**Point defects in crystals that contain arsenic: defect formation energy, outward shift of the neighbours and maximum shift of a host atom**

Calculated with PBE in GPAW 26.7.0: defect formation energy, outward shift of the neighbours and maximum shift of a host atom of 9 point defects in crystals that contain arsenic.

| crystal | crystal structure | defect | defect formation energy (eV) | mean outward shift of neighbours (Å) | max. shift of a host atom (Å) |
|---|---|---|---|---|---|
| In8As7P | R3 | P-on-As antisite (site 2 of 3), cell of 32 atoms | 0.0 | -0.068 | 0.087 |
| BAs | I-4m2 | B vacancy, −0.8% biaxial strain in the (001) plane, cell of 31 atoms | 2.4 | -0.026 | 0.042 |
| FeSbAs | Pmn2_1 | Fe vacancy, cell of 23 atoms | 1.5 | -0.025 | 0.131 |
| GaAs | Pa-3 | Ga-on-As antisite, cell of 32 atoms | 0.6 | -0.017 | 0.268 |
| GaInAs2 | P3m1 | As-on-In antisite (site 2 of 2), cell of 32 atoms | 1.3 | -0.013 | 0.035 |
| Ga4SbAs3 | P-43m | Ga-on-As antisite, cell of 32 atoms | 1.7 | -0.010 | 0.107 |
| Ta2Nb4AsP5 | Cm | P vacancy (site 4 of 5), cell of 35 atoms | 4.1 | 0.008 | 0.063 |
| Al3Ga4As7 | Cm | Al-on-As antisite (site 3 of 7), cell of 42 atoms | 3.0 | 0.045 | 0.090 |
| Al2AsP | R3m | Al-on-P antisite (site 2 of 2), cell of 32 atoms | 4.0 | 0.143 | 0.162 |

4.1 eV for the P vacancy in Ta2Nb4AsP5 is the highest defect formation energy listed. The lowest is 0.0 eV, for the P-on-As antisite in In8As7P. Crystals with a larger outward shift of the neighbours mostly have a higher defect formation energy as well. Against the trend, the As-on-In antisite in GaInAs2 has a larger outward shift of the neighbours than the B vacancy in BAs, -0.013 Å against -0.026 Å, and a defect formation energy that is lower, 1.3 eV against 2.4 eV. Each defect is neutral, and its energy counts atoms exchanged with the pure elements.